Computed maximum atomic spin moment and maximum gap near the Fermi level for point defects in crystals that contain oxygen

We report here the maximum atomic spin moment and maximum gap near the Fermi level of 13 point defects in crystals that contain oxygen, as calculated at the r2SCAN level in the unnamed plane-wave code. Prior to these calculations, all structures were relaxed with PBEsol.

```json
[
  {"crystal": "GaCuW2O8", "crystal structure": "P2", "defect": "H interstitial, cell of 25 atoms", "max. spin moment of an atom (μB)": 0.388, "max. gap near the Fermi level (eV)": 0.276},
  {"crystal": "Hf2N2O", "crystal structure": "C2/m", "defect": "Hf vacancy (next to 4 N and 3 O), cell of 29 atoms", "max. spin moment of an atom (μB)": 0.314, "max. gap near the Fermi level (eV)": 1.093},
  {"crystal": "Ti2AlCuO6", "crystal structure": "R3", "defect": "Al vacancy, cell of 39 atoms", "max. spin moment of an atom (μB)": 0.594, "max. gap near the Fermi level (eV)": 1.438},
  {"crystal": "Mg2Zn3CdO6", "crystal structure": "R3", "defect": "Mg vacancy (site 2 of 2), cell of 23 atoms", "max. spin moment of an atom (μB)": 0.365, "max. gap near the Fermi level (eV)": 1.522},
  {"crystal": "NbGa2SbO8", "crystal structure": "Cm", "defect": "Ga vacancy (site 2 of 2), cell of 35 atoms", "max. spin moment of an atom (μB)": 0.827, "max. gap near the Fermi level (eV)": 1.628},
  {"crystal": "AlGaO3", "crystal structure": "Cm", "defect": "Pb-doped, cell of 30 atoms", "max. spin moment of an atom (μB)": 0.151, "max. gap near the Fermi level (eV)": 1.960},
  {"crystal": "Li7BiO6", "crystal structure": "R3", "defect": "Cl-doped, cell of 28 atoms", "max. spin moment of an atom (μB)": 0.172, "max. gap near the Fermi level (eV)": 2.112},
  {"crystal": "Si2GeO6", "crystal structure": "C2", "defect": "Sb-doped, cell of 36 atoms", "max. spin moment of an atom (μB)": 0.191, "max. gap near the Fermi level (eV)": 2.443},
  {"crystal": "ZrTiPb2O6", "crystal structure": "Pmm2", "defect": "F-doped, cell of 40 atoms", "max. spin moment of an atom (μB)": 0.211, "max. gap near the Fermi level (eV)": 2.768},
  {"crystal": "HfCdO3", "crystal structure": "R3c", "defect": "Hf vacancy, cell of 69 atoms", "max. spin moment of an atom (μB)": 0.492, "max. gap near the Fermi level (eV)": 2.786},
  {"crystal": "Na4TiP2O9", "crystal structure": "Cmme", "defect": "Mg-doped, cell of 32 atoms", "max. spin moment of an atom (μB)": 0.432, "max. gap near the Fermi level (eV)": 3.847},
  {"crystal": "SiGeO4", "crystal structure": "C2", "defect": "Al-doped, cell of 36 atoms", "max. spin moment of an atom (μB)": 0.216, "max. gap near the Fermi level (eV)": 4.367},
  {"crystal": "AlPO4", "crystal structure": "I-4", "defect": "Al vacancy, −1% biaxial strain in the (001) plane, cell of 29 atoms", "max. spin moment of an atom (μB)": 0.452, "max. gap near the Fermi level (eV)": 4.727}
]
```

The Al vacancy in AlPO4 shows the largest maximum gap near the Fermi level (4.727 eV) and the H interstitial in GaCuW2O8 the smallest (0.276 eV). The maximum gap near the Fermi level gives no useful indication of the maximum atomic spin moment for the crystals listed here. The 3 crystals that contain gallium have a mean maximum gap near the Fermi level of 1.288 eV, compared with 2.710 eV for the remainder.